Table of work function and mean nearest-neighbour distance for films with (10-10) faces

The table lists work function and mean nearest-neighbour distance for 11 films with (10-10) faces. All values were calculated with PBEsol in Quantum ESPRESSO 7.5.

| crystal | crystal structure | film | work function (eV) | mean nearest-neighbour distance (Å) |
|---|---|---|---|---|
| AuPd(10-10) | R-3m | 4.9 Å | 5.54 | 2.6865 |
| Ni3P2Te4(10-10) | – | 10 Å, P at the surface | 4.99 | 2.3842 |
| Ru(10-10) | hcp | 7.0 Å | 4.95 | 2.5959 |
| MnSb(10-10) | NiAs type | 6.9 Å | 4.72 | 2.6573 |
| MoC(10-10) | NiAs type | 5.0 Å | 4.63 | 2.0895 |
| Ta2Nb2CN3(10-10) | – | 10 Å, C at the surface | 4.63 | 2.1615 |
| CuScO2(10-10) | R-3m | 4.6 Å | 4.38 | 1.8770 |
| Ta2NbC3(10-10) | P-3m1 | 10.9 Å | 4.25 | 2.1134 |
| TaNb3N4(10-10) | – | 10 Å, Ta at the surface | 4.16 | 2.1444 |
| Zr2HfN3(10-10) | P-3m1 | 5.5 Å | 3.82 | 2.0722 |
| NbN(10-10) | – | 10 Å, Nb at the surface | 3.75 | 2.1505 |

Most pairs of crystals follow one pattern. The one with the larger work function also has the larger mean nearest-neighbour distance. An exception is CuScO2(10-10). It has a larger work function than NbN(10-10) (4.38 eV and 3.75 eV), yet a smaller mean nearest-neighbour distance (1.8770 Å and 2.1505 Å). The mean nearest-neighbour distance ranges from 1.8770 Å for CuScO2(10-10) to 2.6865 Å for AuPd(10-10).